Survey of films with (010) faces that contain molybdenum: work function, mean nearest-neighbour distance and surface energy

The table lists the work function, mean nearest-neighbour distance and surface energy of 11 films with (010) faces that contain molybdenum, all calculated with PBEsol in GPAW 26.7.0.

| crystal | crystal structure | film | work function (eV) | mean nearest-neighbour distance (Å) | surface energy (J/m²) |
|---|---|---|---|---|---|
| WMo(010) | Imma | 8.9 Å | 4.780 | 2.658 | 3.361 |
| MoSiGe(010) | Fdd2 | 8.8 Å | 4.391 | 2.493 | 1.722 |
| WMo3(010) | Immm | 6.7 Å | 4.794 | 2.653 | 3.327 |
| TiMo2S4(010) | C2/m | 6.3 Å | 4.795 | 2.336 | 1.140 |
| Mo2C(010) | Pbcn | 9.0 Å | 4.226 | 2.065 | 3.378 |
| ZrTiMo2C4(010) | C2/m | 7.7 Å | 3.842 | 2.075 | 3.179 |
| WMoSi4(010) | P2_1/m | 4.5 Å | 4.483 | 2.527 | 2.442 |
| WMoSi3Ge(010) | Amm2 | 9.1 Å | 4.384 | 2.535 | 2.329 |
| NbMo(010) | Cmmm | 13.6 Å | 4.607 | 2.721 | 2.734 |
| HfMoAs4(010) | Cm | 10.1 Å | 4.497 | 2.555 | 1.647 |
| Zr3MoC4(010) | C2/m | 8.1 Å | 3.373 | 2.142 | 3.057 |

The surface energy ranges from 1.140 J/m² for TiMo2S4(010) to 3.378 J/m² for Mo2C(010). In this table, the work function and the surface energy show no clear relation. The 3 crystals that contain carbon have a mean surface energy of 3.205 J/m², the others one of 2.338 J/m².